This brief covers 8 crystals of space group P6_3/mmc. The volume per atom, density and formation energy in the table come from my PET-OMat-S calculations in UPET. The mean atomic mass is not a calculated result. It follows directly from the formula.

| crystal | mean atomic mass (u) | volume per atom (Å³) | density (g/cm³) | formation energy (eV/atom) |
|---|---|---|---|---|
| ZrCr2 | 65 | 15.089 | 7.16 | -0.0294 |
| La2Al2I | 92 | 29.679 | 5.13 | -0.8475 |
| Sc3Al | 40 | 21.790 | 3.08 | -0.2728 |
| TaSnS2 | 91 | 21.455 | 7.04 | -0.8651 |
| LiZn2 | 46 | 15.957 | 4.78 | -0.2039 |
| Nb4GeC3 | 60 | 12.989 | 7.67 | -0.5600 |
| NdAl3NiPd | 65 | 17.525 | 6.16 | -0.7149 |
| LaN | 76 | 21.463 | 5.92 | -1.3536 |

La2Al2I has the largest volume per atom here (29.679 Å³), while Nb4GeC3 has the smallest (12.989 Å³). I see a tendency for a higher density to go with a smaller volume per atom. It is not without exceptions.

TaSnS2 and LiZn2 do not fit the tendency. With 7.04 g/cm³ against 4.78 g/cm³, TaSnS2 has the higher density, while its volume per atom of 21.455 Å³ is larger than the 15.957 Å³ of LiZn2. Why is TaSnS2 denser than LiZn2 when its volume per atom is larger? Its mean atomic mass is 91 u, against 46 u for LiZn2, and that higher mass is enough to outweigh the larger volume. Averaged over the 3 crystals that contain aluminium, the volume per atom is 22.998 Å³, against 17.391 Å³ for the rest.